Electron affinity, ionisation energy and minimum direct gap in a set of films that contain gallium

Using VASP with revTPSS, the electron affinity, ionisation energy and minimum direct gap of 9 films that contain gallium were calculated, and they are listed in the following table. The calculations used crystal structures that had been relaxed beforehand with PBEsol.

```
crystal           crystal structure                     film  electron affinity (eV)  ionisation energy (eV)  minimum direct gap (eV)
Ga3In2SbAs4(010)                 Cm                    6.3 Å                    4.68                     4.9                      0.7
Ga2InAsP2(010)                 Imm2                    8.0 Å                    4.11                     4.9                      1.2
Ga3SbAs2(010)                  Imm2                   18.5 Å                    4.01                     4.5                      0.6
GaIn4As4P(100)                I-4m2                    8.4 Å                    3.91                     4.9                      1.0
AlGa2SbAs2(100)                Imm2                    4.1 Å                    3.88                     5.0                      1.1
GaInAs2(11-20)                  R3m                    8.3 Å                    3.88                     5.0                      1.2
GaInSb2(11-20)                    –   9 Å, Sb at the surface                    3.82                     4.8                      1.2
GaIn2As2P(010)                   Cm                    8.3 Å                    3.81                     5.1                      1.3
Al2GaN3(010)                      –  14 Å, Al at the surface                    3.22                     5.6                      2.6
```

The minimum direct gap ranges from 0.6 eV for Ga3SbAs2(010) to 2.6 eV for Al2GaN3(010). Crystals with a larger minimum direct gap mostly have a smaller electron affinity.

Ga2InAsP2(010) goes against this tendency: its minimum direct gap is larger than that of GaIn4As4P(100) (1.2 eV against 1.0 eV), yet its electron affinity is larger (4.11 eV against 3.91 eV). On average, the minimum direct gap is 0.9 eV for the 4 crystals that contain antimony and 1.5 eV for the rest.